## Sheets that contain antimony: ionisation energy, electron affinity and mean nearest-neighbour distance

We worked through 12 sheets that contain antimony in VASP, computing the ionisation energy, electron affinity and mean nearest-neighbour distance of each with PBE, and the results went into the table below.

\begin{tabular}{lrrr}
\hline
crystal & ionisation energy (eV) & electron affinity (eV) & mean nearest-neighbour distance (Å) \\
\hline
YGeSbSe4 & 5.796 & 4.6 & 2.68 \\
Sb4SeS5 & 5.841 & 5.2 & 2.73 \\
Bi2Sb2Se3S3 & 5.772 & 5.2 & 2.79 \\
BiSbBr6 & 6.867 & 4.3 & 2.85 \\
Sb4Te2Se3S & 5.170 & 4.7 & 2.87 \\
Sc3SbTe6 & 5.445 & 4.9 & 2.91 \\
ScInBiSbTe6 & 5.155 & 4.9 & 2.94 \\
ScSb3Te6 & 5.175 & 4.4 & 2.96 \\
ScIn3Bi2Sb2Te12 & 5.284 & 5.0 & 2.96 \\
GeBiSbTe3Se & 5.076 & 4.3 & 2.98 \\
GeSb2Te4 & 4.942 & 4.1 & 3.01 \\
GeSn2Sb6Te12 & 4.931 & 4.3 & 3.04 \\
\hline
\end{tabular}

Crystals whose mean nearest-neighbour distance was larger usually had an ionisation energy that was lower, with some exceptions. One exception was BiSbBr6 against YGeSbSe4. BiSbBr6 had the larger mean nearest-neighbour distance (2.85 Å against 2.68 Å), yet its ionisation energy was higher, 6.867 eV against 5.796 eV. ScIn3Bi2Sb2Te12 and Sb4Te2Se3S broke the pattern too: ScIn3Bi2Sb2Te12 had the larger mean nearest-neighbour distance, 2.96 Å against 2.87 Å, yet its ionisation energy was higher, 5.284 eV against 5.170 eV.